# Computed Young's modulus and formation energy for a set of crystals that contain silicon

The table below lists the Young's modulus and formation energy of 8 crystals that contain silicon. All values were calculated with rev-vdW-DF2 in CP2K.

```json
[
  {"crystal": "SiPbC2", "structure": "P-6m2", "Young's modulus (GPa)": 35, "formation energy (eV/atom)": 1.5891},
  {"crystal": "Si3Sn4C", "structure": "Pm", "Young's modulus (GPa)": 58, "formation energy (eV/atom)": 0.2919},
  {"crystal": "SiSeS", "structure": "P3m1", "Young's modulus (GPa)": 72, "formation energy (eV/atom)": -0.4807},
  {"crystal": "Si3Ge5Pb2", "structure": "I-4m2", "Young's modulus (GPa)": 77, "formation energy (eV/atom)": 0.2006},
  {"crystal": "Sc3GaSi", "structure": "Pm-3m", "Young's modulus (GPa)": 95, "formation energy (eV/atom)": -0.1673},
  {"crystal": "Si2SnC", "structure": "Fmm2", "Young's modulus (GPa)": 139, "formation energy (eV/atom)": 0.4396},
  {"crystal": "PtIrSi2", "structure": "Pmn2_1", "Young's modulus (GPa)": 256, "formation energy (eV/atom)": -0.6388},
  {"crystal": "Si3N4", "structure": "I-43d", "Young's modulus (GPa)": 373, "formation energy (eV/atom)": -1.1344}
]
```

As a rule, crystals with a higher Young's modulus are seen to have a lower formation energy, although there are exceptions. Not all crystals follow the trend, as Si2SnC and SiSeS show. The Young's modulus is higher for Si2SnC (139 GPa versus 72 GPa), but the formation energy of Si2SnC, 0.4396 eV/atom, is higher than that of SiSeS, -0.4807 eV/atom. For Si3N4, the Young's modulus is highest in the table, at 373 GPa. For SiPbC2, it is lowest, at 35 GPa.